The lattice parameter a, density of states near the Fermi level and lattice parameter b shown here were obtained from vdW-DF-cx calculations in SIESTA for 7 crystals of space group C222 that contain tin.

```
crystal,a (Å),DOS within 0.2 eV of the Fermi level (states/eV per atom),b (Å)
CoNiSn8,6.308,0.53,11.663
NiCuSn8,6.354,0.41,11.673
CoCuSn8,6.387,0.51,11.588
NiAuSn8,6.480,0.42,11.571
CoAuSn8,6.487,0.45,11.522
NiAgSn8,6.499,0.42,11.589
CoAgSn8,6.520,0.49,11.541
```

The largest lattice parameter b in the table was found for NiCuSn8, at 11.673 Å, while the smallest lattice parameter b was that of CoAuSn8, at 11.522 Å. When the crystals were compared, those with a larger lattice parameter a mostly had a smaller lattice parameter b. The trend was broken by NiAgSn8 and NiAuSn8: although the lattice parameter a of NiAgSn8 (6.499 Å) was larger than that of NiAuSn8 (6.480 Å), its lattice parameter b (11.589 Å) was larger than that of NiAuSn8 (11.571 Å). The mean lattice parameter b was 11.624 Å for the 4 crystals that contain nickel and 11.550 Å for the remaining ones.